The following 11 crystals of space group I-42d that contain arsenic are shown with elastic constant C44, lattice parameter a and elastic constant C33. The calculations used r2SCAN and were run in VASP 6.6.1.

```
crystal  C44 (GPa)  a (Å)  C33 (GPa)
CdPbAs2      28.85  6.222         67
MgSnAs2      35.39  6.088         74
MgGeAs2      42.08  5.957         75
CdSnAs2      35.12  6.147         76
MgSiAs2      47.83  5.911         78
CdGeAs2      41.83  5.985         81
CdSiAs2      47.74  5.920         89
AlInAs2      48.01  5.890         99
BeSnAs2      56.69  5.615        113
BeGeAs2      70.21  5.404        137
CuAsN2       94.35  4.604        247
```

The lattice parameter a is largest for CdPbAs2 (6.222 Å) and smallest for CuAsN2 (4.604 Å). Ranking the crystals by lattice parameter a gives the list by elastic constant C44 in reverse.